**Table of lattice parameter a, band gap and density for crystals of space group Fm-3m that contain oxygen**

Calculations with PBEsol, run in GPAW, provide the lattice parameter a, band gap and density of the 15 crystals of space group Fm-3m that contain oxygen below.

```
crystal    a (Å)  band gap (eV)  density (g/cm³)
ScTaPb2O6  8.104            2.5            9.188
SrRu2PbO6  7.838            0.0            8.180
V2SnPbO6   7.687            0.0            7.659
Ba2TiTaO6  8.073            0.0            7.567
HfTiSn2O6  8.010            1.7            7.236
TiSn2BiO6  8.202            0.0            7.104
Ba2ZrSnO6  8.296            4.1            6.753
Ba2TiNbO6  8.059            0.0            6.491
BaSrNb2O6  8.088            0.0            6.361
Ba2MgMoO6  8.068            2.1            6.210
NaTi2BiO6  7.716            1.5            6.126
Sr2CoMoO6  7.827            0.0            5.902
GeAsO3     7.726            0.6            5.632
Ca2ScTaO6  7.993            3.1            5.230
Ca6GeSnO2  9.468            0.0            3.630
```

Ca6GeSnO2 shows the largest lattice parameter a in the table, at 9.468 Å, while V2SnPbO6 shows the smallest lattice parameter a, at 7.687 Å. No clear pattern connects the lattice parameters a in this table with the band gaps. The mean lattice parameter a is 8.333 Å for the 5 crystals that contain tin and 7.949 Å for all other entries. Compare ScTaPb2O6 and Ba2TiNbO6. Their lattice parameters a almost agree, 8.104 Å against 8.059 Å, but their band gaps differ clearly, 2.5 eV against 0.0 eV.